# Calculated distance to the site's neighbours and change in volume per atom of point defects in crystals that contain molybdenum

We report the distance to the site's neighbours and change in volume per atom of 10 point defects in crystals that contain molybdenum, calculated at the MACE-MPA-0+D3(BJ) level with MACE.

```
crystal     crystal structure                      defect  mean distance to neighbours (Å)  change in volume (%)
W3MoS8                  P-6m2                    16.7% Ta                             2.44                  0.71
WMo3S8                  P-6m2  Ga-doped, cell of 48 atoms                             2.44                  0.60
WMoSe4                  P-6m2   V-doped, cell of 24 atoms                             2.49                  0.09
MoSi2                  P6_222                     16.7% P                             2.59                 -0.82
Mo2SeS3                Pmn2_1                    12.5% Sb                             2.61                  2.21
Mo2TeSe2S                P3m1   P-doped, cell of 24 atoms                             2.43                 -2.35
W2Mo2Se3S5                 Cm  In-doped, cell of 24 atoms                             2.60                  2.79
W2Mo2Se5S3               P3m1  Fe-doped, cell of 36 atoms                             2.36                  0.12
MoSeS                   P-6m2                       25% N                             2.04                 -2.84
MoS2                 P6_3/mmc   C-doped, cell of 24 atoms                             2.08                 -0.46
```

We find the smallest distance to the site's neighbours for MoSeS with 25% N, 2.04 Å, and the largest for Mo2SeS3 with 12.5% Sb, 2.61 Å. In general, distance to the site's neighbours and change in volume per atom rise together in this set.

This does not hold for MoSi2 with 16.7% P and Fe-doped W2Mo2Se5S3: MoSi2 with 16.7% P has the larger distance to the site's neighbours (2.59 Å against 2.36 Å), but its change in volume per atom is smaller (-0.82 % against 0.12 %). A further exception is P-doped Mo2TeSe2S: its distance to the site's neighbours of 2.43 Å is larger than the 2.08 Å of C-doped MoS2, yet its change in volume per atom of -2.35 % is smaller than that of C-doped MoS2 (-0.46 %). Nearly the same distance to the site's neighbours (2.59 Å, 2.60 Å) does not imply similar change in volume per atom, as MoSi2 with 16.7% P (-0.82 %) and In-doped W2Mo2Se3S5 (2.79 %) show.